**Calculated volume per atom, elastic constant C13 and Young's modulus of crystals that contain iron**

All volume per atom, elastic constant C13 and Young's modulus values for the 12 crystals that contain iron below were calculated in LAMMPS 22 Jul 2025 at the EAM level.

```
crystal,volume per atom (Å³),C13 (GPa),Young's modulus (GPa)
Fe2Ni3 (P-3m1),10.92,82,96
Fe6AuPt (P4/mmm),12.43,136,112
Fe3CoPt2 (P3m1),12.55,120,124
Fe4CoNi2Cu (P4/mmm),11.51,125,125
Fe3Pd2 (I4/mmm),12.75,165,131
Fe2Co2Pd (R3m),12.27,91,133
FeCo2Pd (P4/mmm),12.37,148,146
FeCo3Pt2 (P3m1),12.50,146,147
Fe2Co3Pt3 (R3m),12.74,128,155
Fe3Co2Ni (P4/mmm),11.42,154,158
FeCoPt2 (I-4m2),12.83,211,160
Fe3Co2Pt7 (P-4m2),13.23,214,187
```

- Of all the crystals in the table, Fe3Co2Pt7 shows the highest Young's modulus (187 GPa) and Fe2Ni3 the lowest (96 GPa).
- In general, a higher elastic constant C13 goes along with a higher Young's modulus in this set.
- Fe6AuPt and Fe2Co2Pd go against this: Fe6AuPt has the higher elastic constant C13 of the two (136 GPa against 91 GPa), yet its Young's modulus is lower (112 GPa against 133 GPa).
- The 9 crystals that contain cobalt have a mean Young's modulus of 148 GPa, while the remaining ones average 113 GPa.